Table of defect formation energy, maximum shift of a host atom and outward shift of the neighbours for point defects in crystals that contain thallium

Listed here are defect formation energy, maximum shift of a host atom and outward shift of the neighbours for 10 point defects in crystals that contain thallium. The values were obtained from calculations with r2SCAN in the unnamed code.

\begin{tabular}{lrrrrr}
\hline
crystal & crystal structure & defect & defect formation energy (eV) & max. shift of a host atom (Å) & mean outward shift of neighbours (Å) \\
\hline
Cr2Tl & I4/mmm & Tl-on-Cr antisite, cell of 27 atoms & 3.65 & 0.245 & 0.227 \\
Tl3SbS3 & R3m & Sb vacancy, cell of 27 atoms & 3.57 & 1.224 & 1.076 \\
CsKTl2O2 & P-1 & K vacancy, cell of 35 atoms & 2.55 & 0.286 & 0.250 \\
Tl3AsSe3 & R3m & Se vacancy, cell of 27 atoms & 1.59 & 0.462 & -0.145 \\
RbTlTe & Pnma & Tl-on-Rb antisite, cell of 24 atoms & 1.55 & 0.112 & -0.054 \\
TlCl & rock salt & Cl vacancy, cell of 31 atoms & 1.18 & 0.125 & -0.116 \\
Tl2Pt & I4/mcm & Tl-on-Pt antisite, cell of 24 atoms & 1.10 & 0.144 & 0.114 \\
TlPd3 & I4/mmm & Pd vacancy (site 1 of 3), cell of 31 atoms & 0.98 & 0.087 & -0.034 \\
Tl2O & – & Tl vacancy, sheet, cell of 35 atoms & 0.59 & 0.224 & 0.222 \\
TlCu2Te2 & I4/mmm & Cu vacancy, cell of 24 atoms & 0.55 & 0.113 & -0.030 \\
\hline
\end{tabular}

The defect formation energy ranges from 0.55 eV for the Cu vacancy in TlCu2Te2 to 3.65 eV for the Tl-on-Cr antisite in Cr2Tl. Where the maximum shift of a host atom is larger, the defect formation energy is usually higher too. Not all crystals follow this pattern. For the Tl vacancy in Tl2O, the maximum shift of a host atom is 0.224 Å and thus larger than the 0.112 Å of the Tl-on-Rb antisite in RbTlTe, while the defect formation energy of the Tl vacancy in Tl2O (0.59 eV) is lower than that of the Tl-on-Rb antisite in RbTlTe (1.55 eV). Neutral defects are assumed throughout, with energies for atoms exchanged with the pure elements.